This entry records band gap, mean nearest-neighbour distance and formation energy of 10 crystals that contain zinc. The values were calculated with r2SCAN, using the unnamed code. The mean atomic mass was derived from the formula alone.

| crystal | structure | mean atomic mass (u) | band gap (eV) | mean nearest-neighbour distance (Å) | formation energy (eV/atom) |
|---|---|---|---|---|---|
| ZrHfZn2O6 | P4/mmm | 50 | 0.00 | 2.19 | −2.103 |
| Ca2Zn5Ni5 | P-3m1 | 58 | 0.00 | 2.53 | −0.219 |
| La2ZnGaNi8 | P-6m2 | 74 | 0.00 | 2.51 | −0.330 |
| Zn4HgTe2Se3 | R3m | 95 | 0.00 | 2.52 | −0.597 |
| ZnIn2GeO6 | P-6m2 | 46 | 0.00 | 1.95 | −1.633 |
| ZnSnAsP | R3m | 72 | 0.24 | 2.46 | −0.231 |
| Zn3HgSe2S2 | P3m1 | 77 | 1.18 | 2.41 | −0.720 |
| MgZn3Te4 | P3m1 | 91 | 1.84 | 2.66 | −0.672 |
| Zn3Be3TeSe5 | Cm | 62 | 2.48 | 2.32 | −0.759 |
| TiZnO3 | R3c | 32 | 3.28 | 1.89 | −2.631 |

A tendency showed between mean nearest-neighbour distance and formation energy: the two mostly rose together. The comparison of MgZn3Te4 with ZnSnAsP ran the other way. With 2.66 Å against 2.46 Å, MgZn3Te4 had the larger mean nearest-neighbour distance, yet its formation energy of −0.672 eV/atom was lower than the −0.231 eV/atom of ZnSnAsP. The largest mean nearest-neighbour distance was found for MgZn3Te4, at 2.66 Å. The smallest mean nearest-neighbour distance was that of TiZnO3, at 1.89 Å.